Mean nearest-neighbour distance and density in a set of crystals of space group R-3m

To get a feel for how such data can be read, we start from a table of 11 crystals of space group R-3m. Their mean nearest-neighbour distance and density were calculated with MACE-MPA-0 in MACE 0.3.16. The mean atomic mass is listed only for comparison, since it can be found from the formula without any calculation.

| crystal | mean nearest-neighbour distance (Å) | mean atomic mass (u) | density (g/cm³) |
|---|---|---|---|
| SiB4 | 1.8400 | 14.3 | 2.587 |
| NaTiS2 | 2.5772 | 33.7 | 3.055 |
| RbScS2 | 2.7955 | 48.6 | 3.276 |
| Cu2H3ClO3 | 1.3419 | 23.7 | 3.561 |
| NbSn3S8 | 2.5464 | 58.8 | 4.124 |
| LiCoO2 | 2.0000 | 24.5 | 4.780 |
| GaSb | 2.6083 | 95.7 | 5.286 |
| Sr3Ta2O8 | 2.0020 | 57.9 | 5.836 |
| ZnCoO2 | 2.1667 | 39.1 | 6.363 |
| Li3PdOs3O8 | 2.0975 | 55.1 | 8.454 |
| BaPb3 | 3.4147 | 189.7 | 9.002 |

Of all the crystals listed, BaPb3 has the largest mean nearest-neighbour distance (3.4147 Å) and Cu2H3ClO3 the smallest (1.3419 Å). As a rule of thumb for this table, a larger mean nearest-neighbour distance mostly comes with a higher mean atomic mass, even if not every pair of crystals follows it.

We should not expect the rule to hold for every pair. For NaTiS2 and Sr3Ta2O8, the mean nearest-neighbour distance values are 2.5772 Å and 2.0020 Å, so NaTiS2 has the larger one, but the mean atomic mass values are 33.7 u and 57.9 u, and the mean atomic mass of NaTiS2 is lower. Another case worth looking at is RbScS2, whose mean nearest-neighbour distance of 2.7955 Å is larger than the 2.5464 Å of NbSn3S8, while its mean atomic mass of 48.6 u is nevertheless lower than the 58.8 u we find for NbSn3S8.